# Table of density, band gap and volume per atom for crystals of space group C2/m

The data set covers 11 crystals of space group C2/m. Their density, band gap and volume per atom are computed values, from PBE+D3(BJ) calculations run in the unnamed plane-wave code. The mean atomic mass is not a calculated result. It follows directly from the chemical formula.

| crystal | density (g/cm³) | mean atomic mass (u) | band gap (eV) | volume per atom (Å³) |
|---|---|---|---|---|
| NiPS3 | 3.5 | 37.17 | 0.00 | 17.8 |
| VPtSe2S2 | 6.9 | 78.01 | 0.00 | 18.8 |
| Sb4Te3S3 | 5.7 | 96.60 | 0.00 | 28.3 |
| HfPt3Se8 | 8.8 | 116.29 | 0.00 | 21.8 |
| InSbTe3 | 6.7 | 123.88 | 0.00 | 30.6 |
| Sb2Se3 | 6.1 | 96.09 | 0.17 | 26.2 |
| La2GeI2 | 5.5 | 120.85 | 0.32 | 36.5 |
| HfSn3Se2S6 | 5.3 | 73.74 | 0.39 | 23.2 |
| HfPt3S8 | 7.3 | 85.02 | 0.77 | 19.3 |
| NbBr4 | 4.8 | 82.50 | 0.79 | 28.7 |
| Ga4GeO8 | 5.5 | 36.89 | 2.18 | 11.1 |

La2GeI2 has the largest volume per atom of all entries, at 36.5 Å³. At the other end is Ga4GeO8, with 11.1 Å³. Crystals with a larger volume per atom generally also have a higher mean atomic mass, although the pattern is not without exceptions. One counter-example is NbBr4, whose volume per atom of 28.7 Å³ is larger than the 21.8 Å³ of HfPt3Se8. Even so, its mean atomic mass is lower, at 82.50 u compared with 116.29 u. HfSn3Se2S6 and HfPt3S8 also run against the trend. At 23.2 Å³, the volume per atom of HfSn3Se2S6 is larger than that of HfPt3S8, which is 19.3 Å³. Even so, HfSn3Se2S6 has the lower mean atomic mass: 73.74 u, compared with 85.02 u for HfPt3S8. Averaged over the 3 entries that contain antimony, the volume per atom is 28.4 Å³, compared with 22.1 Å³ for the rest.